Computed work function and net spin moment per atom for single layers

Below are PBEsol values of work function and net spin moment per atom for 8 single layers, all calculated with Quantum ESPRESSO. The structures had been relaxed with PBE before these calculations.

```
crystal	work function (eV)	net moment per atom (μB)
CrCoS2Br2	5.8	0.49
CoSb2Se4	4.5	0.15
VPt2Se6	5.3	0.12
NiO	5.0	0.53
VSnS4	6.0	0.12
Ti2Cr2SeS5	5.3	0.72
VPt2Te6	4.8	0.17
CoSb2S4	4.8	0.14
```

Averaged over the 3 crystals that contain vanadium, the net spin moment per atom is 0.14 μB, against 0.41 μB for the rest. The table shows no clear relation between net spin moment per atom and work function.